# Table of mean nearest-neighbour distance, band gap and formation energy for crystals that contain selenium

We calculate the mean nearest-neighbour distance, band gap and formation energy of 9 crystals that contain selenium. We use r2SCAN and run the calculations in the unnamed plane-wave code. The table below shows the results. The mean atomic mass is not a calculated result. It follows from the formula alone.

```json
[
  {"crystal": "LiAlNi4Se8 (F-43m)", "mean atomic mass (u)": 64.3, "mean nearest-neighbour distance (Å)": 2.40, "band gap (eV)": 0.00, "formation energy (eV/atom)": -0.48},
  {"crystal": "GeBi2Te3Se (Imm2)", "mean atomic mass (u)": 136.1, "mean nearest-neighbour distance (Å)": 2.81, "band gap (eV)": 0.15, "formation energy (eV/atom)": -0.10},
  {"crystal": "GaCuSe2 (R-3m)", "mean atomic mass (u)": 72.8, "mean nearest-neighbour distance (Å)": 2.33, "band gap (eV)": 0.39, "formation energy (eV/atom)": -0.30},
  {"crystal": "SnSeO5 (Pnma)", "mean atomic mass (u)": 39.7, "mean nearest-neighbour distance (Å)": 1.71, "band gap (eV)": 0.50, "formation energy (eV/atom)": -0.94},
  {"crystal": "Pb2SeS (P4mm)", "mean atomic mass (u)": 131.4, "mean nearest-neighbour distance (Å)": 2.94, "band gap (eV)": 0.58, "formation energy (eV/atom)": -0.68},
  {"crystal": "SeO3 (R-3c)", "mean atomic mass (u)": 31.7, "mean nearest-neighbour distance (Å)": 1.81, "band gap (eV)": 1.22, "formation energy (eV/atom)": -0.19},
  {"crystal": "ZnCd3SeS3 (Imm2)", "mean atomic mass (u)": 72.2, "mean nearest-neighbour distance (Å)": 2.44, "band gap (eV)": 1.50, "formation energy (eV/atom)": -0.83},
  {"crystal": "Al4SeC2S (I-4)", "mean atomic mass (u)": 30.4, "mean nearest-neighbour distance (Å)": 2.08, "band gap (eV)": 1.87, "formation energy (eV/atom)": -0.67},
  {"crystal": "Mg6SeS5 (P-62m)", "mean atomic mass (u)": 32.1, "mean nearest-neighbour distance (Å)": 2.59, "band gap (eV)": 3.87, "formation energy (eV/atom)": -1.62}
]
```

SnSeO5 shows the smallest mean nearest-neighbour distance, 1.71 Å. Pb2SeS shows the largest, 2.94 Å. Crystals with a larger mean nearest-neighbour distance mostly have a higher mean atomic mass as well. An exception is Mg6SeS5 against GaCuSe2. Its mean nearest-neighbour distance is larger (2.59 Å against 2.33 Å), yet its mean atomic mass is lower (32.1 u against 72.8 u). Al4SeC2S and SnSeO5 give one more counterexample. Here Al4SeC2S has the larger mean nearest-neighbour distance: 2.08 Å versus 1.71 Å. But the mean atomic mass of Al4SeC2S is 30.4 u, and that value is lower than the 39.7 u of SnSeO5. We cannot tell from these calculations whether all the crystals can be made. Some of them are so far only on paper.